Computed substitution energy and distance to the site's neighbours for a set of point defects in crystals that contain copper

Listed below are the substitution energy and distance to the site's neighbours of 9 point defects in crystals that contain copper, as calculated using r2SCAN+SOC and the unnamed code.

| crystal | crystal structure | defect | substitution energy (eV) | mean distance to neighbours (Å) |
|---|---|---|---|---|
| Cu2ZnSnSe4 | I-42m | Li-doped, cell of 40 atoms | -1.839 | 2.4965 |
| SrCuO2 | P4/mmm | Bi-doped, cell of 32 atoms | 0.780 | 2.1822 |
| CuSbS2 | Pnma | C-doped, cell of 32 atoms | 4.242 | 2.0256 |
| TiAlCu2 | Heusler | Hf-doped, cell of 32 atoms | -0.001 | 2.6594 |
| Cu2HgSnTe4 | I-42m | Zn-doped, cell of 32 atoms | -0.546 | 2.6867 |
| KCuH3 | I4/mcm | Rb-doped, cell of 40 atoms | 0.165 | 2.8958 |
| Cu4SeO | P-43m | Br-doped, cell of 24 atoms | 2.204 | 2.2966 |
| Cu3Au | Cu3Au type | Ag-doped, cell of 32 atoms | 0.587 | 2.6382 |
| NbCu3S4 | P-43m | Ir-doped, cell of 32 atoms | 4.867 | 2.2617 |

For most of the crystals, a higher substitution energy goes together with a smaller distance to the site's neighbours. An exception is Rb-doped KCuH3: its substitution energy (0.165 eV) is higher than that of Li-doped Cu2ZnSnSe4 (-1.839 eV), yet its distance to the site's neighbours (2.8958 Å) is larger than that of Li-doped Cu2ZnSnSe4 (2.4965 Å). Among the crystals considered, Rb-doped KCuH3 has the largest distance to the site's neighbours (2.8958 Å) and C-doped CuSbS2 the smallest (2.0256 Å).